### Density, effective hole mass and mean nearest-neighbour distance of crystals that contain selenium

I calculated the density, effective hole mass and mean nearest-neighbour distance of 9 crystals that contain selenium with r2SCAN+D3(BJ) in the unnamed code, and the table below lists the results.

```
crystal	structure	density (g/cm³)	hole mass (mₑ)	mean nearest-neighbour distance (Å)
H4SeC7	Pbca	2.05	1.556	1.23
Sc2Se3	C2/m	4.55	0.684	2.63
AsSe2	C2	4.86	0.467	2.38
La2SeCl2F2	R-3m	4.89	1.003	2.69
Al3Tl3TeSe5	Cm	5.84	0.300	2.50
Zr2HfSe6	R-3	6.06	0.547	2.67
Zr3HfSe8	P-4m2	6.34	0.312	2.67
Mo5Te2Se8	Cm	7.01	1.026	2.55
Bi2SeO5	Aem2	7.57	2.020	1.93
```

There is no clear tendency linking the mean nearest-neighbour distance to the density among these crystals. In this set the density is lowest for H4SeC7 (2.05 g/cm³) and highest for Bi2SeO5 (7.57 g/cm³).